### The work function and net spin moment per atom of films with (001) faces from calculation

Calculations with SIESTA at the LDA level supply the work function and net spin moment per atom of the 12 films with (001) faces assembled in the table. All crystals were first relaxed at the PBE level, and these structures were then used throughout.

| crystal | crystal structure | film | work function (eV) | net moment per atom (μB) |
|---|---|---|---|---|
| Fe(001) | bcc | 9.9 Å | 3.82 | 2.50 |
| Fe2Au3(001) | – | 10 Å, Fe at the surface | 3.98 | 1.26 |
| Fe2Ni3(001) | Immm | 12.6 Å | 4.49 | 1.47 |
| MnB(001) | Pnma | 6.2 Å | 4.86 | 0.74 |
| MnFe2CoNi2(001) | P2/m | 6.1 Å | 4.88 | 2.02 |
| Co3Ir2(001) | Immm | 19.4 Å | 4.90 | 0.97 |
| CoAs(001) | Pnma | 11.7 Å | 4.95 | 0.00 |
| Ni(001) | fcc | 21.1 Å | 4.97 | 0.62 |
| MnP(001) | Pnma | 8.8 Å | 5.03 | 0.83 |
| MnS2(001) | Pa-3 | 11.0 Å | 5.13 | 0.66 |
| Ni3Pt(001) | C2/c | 7.3 Å | 5.24 | 0.62 |
| FeSiO3(001) | C2/c | 7.5 Å | 5.30 | 0.80 |

On the whole, the net spin moment per atom and the work function move in opposite directions: where the net spin moment per atom is larger, the work function is usually smaller. One pair that goes against it is FeSiO3(001) and CoAs(001). Although FeSiO3(001) has the larger net spin moment per atom, 0.80 μB compared with 0.00 μB, its work function of 5.30 eV is larger than the 4.95 eV of CoAs(001). The 5 crystals that contain iron have a mean net spin moment per atom of 1.61 μB, compared with 0.63 μB for the remainder. Of the crystals in the table, Fe(001) has the largest net spin moment per atom, at 2.50 μB, while CoAs(001) has the smallest, at 0.00 μB.